Using VASP at the G0W0@r2SCAN level, we computed the band gaps of 14 crystals that contain magnesium. The table collects these results. Keep in mind that the geometries come from an r2SCAN relaxation carried out beforehand. Mind that the mean atomic mass was not calculated in the same sense as the other columns: it is fixed by the chemical formula.

\begin{tabular}{lrrr}
\hline
crystal & structure & band gap (eV) & mean atomic mass (u) \\
\hline
MgO & zinc blende & 6.1 & 20.15 \\
Mg2TaAlO6 & Fm-3m & 3.4 & 35.25 \\
Mg2Al3GaO8 & R-3m & 7.4 & 23.38 \\
MgWN2 & P6\_3/mmc & 1.6 & 59.04 \\
MgO & R-3m & 6.8 & 20.15 \\
MgTe & P4\_2/mnm & 4.0 & 75.95 \\
Cs2Mg2SbP & P4mm & 2.0 & 77.86 \\
MgSe & zinc blende & 4.5 & 51.64 \\
MgBeSe2 & P-4m2 & 4.3 & 47.81 \\
MgTe & rock salt & 1.5 & 75.95 \\
MgAlGaO4 & Imma & 6.7 & 26.43 \\
Mg2ZnCdO4 & P3m1 & 2.3 & 36.30 \\
Mg3BeSe4 & P-43m & 4.4 & 49.73 \\
MgSn2PbTe4 & P2/m & 0.4 & 122.42 \\
\hline
\end{tabular}

No crystal in the table exceeds Mg2Al3GaO8 in band gap (7.4 eV), and none falls below MgSn2PbTe4 (0.4 eV). In most cases, the crystal with the larger band gap has the lower mean atomic mass.

The tendency does not hold for MgSe and Mg2TaAlO6. The band gap of MgSe is larger, 4.5 eV against 3.4 eV, but its mean atomic mass, 51.64 u, is higher than that of Mg2TaAlO6, 35.25 u. If we take only the 6 crystals that contain oxygen, we find a mean band gap of 5.5 eV, compared with 2.8 eV for all others.